A table of point defects in crystals that contain bismuth with their maximum atomic spin moment and gap between filled and empty levels

The following table holds 8 point defects in crystals that contain bismuth. For each of them the maximum atomic spin moment and gap between filled and empty levels were calculated with LDA, and the program used was CP2K. We did not relax the structures with the same method: that step had already been done with r2SCAN.

| crystal | crystal structure | defect | max. spin moment of an atom (μB) | gap between filled and empty levels (eV) |
|---|---|---|---|---|
| MnBi2Se4 | C2/m | Pb-doped, cell of 28 atoms | 4.57 | 0.000 |
| Mg2BiAsO6 | Cmcm | 4.17% P | 0.72 | 0.391 |
| Bi2S3 | – | Sb-doped, sheet, cell of 30 atoms | 0.69 | 0.377 |
| BiFeO3 | R3c | Mn-doped, cell of 30 atoms | 3.87 | 0.238 |
| Na3BiO4 | P2/c | Na vacancy (site 3 of 3), cell of 31 atoms | 0.51 | 0.101 |
| BiVO4 | I4_1/a | 6.25% Cl | 0.97 | 0.276 |
| BiSeI | Pnma | Te-doped, cell of 24 atoms | 0.74 | 0.162 |
| NaTi2BiO6 | R3 | Bi-on-Na antisite, cell of 40 atoms | 0.00 | 0.000 |

The maximum atomic spin moment ranges from 0.00 μB for the Bi-on-Na antisite in NaTi2BiO6 up to 4.57 μB for Pb-doped MnBi2Se4. In this table, the maximum atomic spin moment and the gap between filled and empty levels show no clear relation to each other.